The table lists the effective electron mass, effective hole mass and mean nearest-neighbour distance of 12 crystals of two elements, calculated with rSCAN in GPAW.

| crystal | structure | electron mass (mₑ) | hole mass (mₑ) | mean nearest-neighbour distance (Å) |
|---|---|---|---|---|
| Na3Sb | P6_3/mmc | 0.106 | 0.3 | 3.127 |
| Mg3As2 | Pn-3m | 0.122 | 0.6 | 2.670 |
| BAs | zinc blende | 0.286 | 0.2 | 2.071 |
| MgTe2 | Pa-3 | 0.519 | 0.6 | 2.827 |
| Mg3P2 | Pn-3m | 0.314 | 0.7 | 2.593 |
| Ge3C5 | P-43m | 0.318 | 0.4 | 1.776 |
| InP | zinc blende | 0.073 | 0.2 | 2.552 |
| BP | wurtzite | 0.340 | 0.3 | 1.957 |
| MgS2 | Pa-3 | 0.768 | 1.0 | 2.258 |
| AlAs | zinc blende | 0.313 | 0.3 | 2.459 |
| GaAs | zinc blende | 0.049 | 0.1 | 2.460 |
| SiS2 | I-42d | 0.508 | 1.1 | 2.138 |

Crystals with a larger effective electron mass mostly have a larger effective hole mass as well. Compare BP with Mg3As2: BP has the larger effective electron mass (0.340 mₑ versus 0.122 mₑ) but the smaller effective hole mass (0.3 mₑ versus 0.6 mₑ). A further counterexample comes from BAs and Na3Sb. The effective electron mass of BAs (0.286 mₑ) exceeds that of Na3Sb (0.106 mₑ), yet BAs has an effective hole mass of 0.2 mₑ, which is smaller than the 0.3 mₑ of Na3Sb. Along BAs 0.2 mₑ, AlAs 0.3 mₑ, GaAs 0.1 mₑ, where only one element moves down its group, the effective hole mass goes up and down. The effective hole mass ranges from 0.1 mₑ for GaAs to 1.1 mₑ for SiS2.